The table lists 8 point defects in crystals that contain oxygen. For each, it gives the distance to the site's neighbours, maximum atomic spin moment, change in volume per atom and gap between filled and empty levels. All values were calculated with r2SCAN in the unnamed plane-wave code.

| crystal | crystal structure | defect | mean distance to neighbours (Å) | max. spin moment of an atom (μB) | change in volume (%) | gap between filled and empty levels (eV) |
|---|---|---|---|---|---|---|
| WO3 | P6/mmm | 16.7% Mn | 1.8693 | 2.3 | -1.770 | 0.000 |
| BaCu3O4 | Cmmm | 8.33% Li | 1.9925 | 0.5 | -0.400 | 0.000 |
| CaSnO3 | R-3 | 25% Ga | 2.0261 | 0.2 | -2.093 | 0.000 |
| Na2Cu2TeO6 | C2/m | N-doped, cell of 44 atoms | 1.9278 | 0.7 | 0.366 | 0.695 |
| BaBe3O4 | P-62c | F-doped, cell of 64 atoms | 1.8050 | 0.0 | 0.477 | 0.723 |
| SiO2 | P4_12_12 | 25% Fe | 1.7740 | 3.1 | -1.273 | 0.872 |
| ZnGeO3 | Pnma | P-doped, cell of 40 atoms | 2.2700 | 0.3 | 4.501 | 0.903 |
| Sc2O3 | C2/m | N-doped, cell of 30 atoms | 2.1783 | 0.6 | 0.653 | 1.260 |

Compare the change in volume per atom with the gap between filled and empty levels. Crystals with a larger change in volume per atom mostly have a larger gap between filled and empty levels too. This is a tendency, not a rule. Not every pair fits. N-doped Na2Cu2TeO6 has the larger change in volume per atom, 0.366 % compared with -1.273 % for SiO2 with 25% Fe. Its gap between filled and empty levels, 0.695 eV, is smaller than the 0.872 eV of SiO2 with 25% Fe.